## Films that contain tungsten: mean nearest-neighbour distance, surface energy and density of states near the Fermi level

The table lists mean nearest-neighbour distance, surface energy and density of states near the Fermi level for 14 films that contain tungsten, calculated with PBE in VASP 6.6.1.

\begin{tabular}{lrrrrr}
\hline
crystal & crystal structure & film & mean nearest-neighbour distance (Å) & surface energy (J/m²) & DOS within 0.2 eV of the Fermi level (states/eV per atom) \\
\hline
WSiN2(11-20) & P3m1 & 8.7 Å & 1.8333 & 1.785 & 0.1 \\
WMoN2(11-20) & P3m1 & 7.4 Å & 1.9928 & 1.246 & 0.5 \\
ZrHfWN3(010) & Imm2 & 6.7 Å & 2.1745 & 1.414 & 0.5 \\
PdWSi(010) & Pnma & 3.6 Å & 2.4231 & 1.850 & 0.5 \\
NbWO4(010) & Cmmm & 3.6 Å & 1.9764 & 1.233 & 0.6 \\
NbW3C4(100) & Imm2 & 7.4 Å & 2.1210 & 3.303 & 0.6 \\
Hf3WO8(100) & Cmmm & 10.2 Å & 1.9932 & 1.123 & 0.7 \\
HfWC(11-20) & P3m1 & 7.8 Å & 2.1147 & 2.929 & 0.7 \\
WMo2(010) & Fmmm & 11.2 Å & 2.6813 & 2.927 & 0.8 \\
Nb3W(110) & Fm-3m & 9.2 Å & 2.7375 & 2.331 & 1.1 \\
NbW2(010) & Fmmm & 4.6 Å & 2.6372 & 2.850 & 1.1 \\
Nb2WMo2(010) & Fmm2 & 4.6 Å & 2.6099 & 2.576 & 1.1 \\
TaW(010) & Imma & 4.6 Å & 2.6498 & 2.805 & 1.2 \\
TaNbW3(110) & I4mm & 4.6 Å & 2.6200 & 2.891 & 1.4 \\
\hline
\end{tabular}

Nb3W(110) tops the table in mean nearest-neighbour distance with 2.7375 Å, while WSiN2(11-20) comes last with 1.8333 Å. There is a tendency for the density of states near the Fermi level to be higher in crystals whose mean nearest-neighbour distance is larger. An exception appears with PdWSi(010) (mean nearest-neighbour distance 2.4231 Å, density of states near the Fermi level 0.5 states/eV per atom) and Hf3WO8(100) (mean nearest-neighbour distance 1.9932 Å, density of states near the Fermi level 0.7 states/eV per atom): the crystal with the larger mean nearest-neighbour distance, PdWSi(010), has the lower density of states near the Fermi level.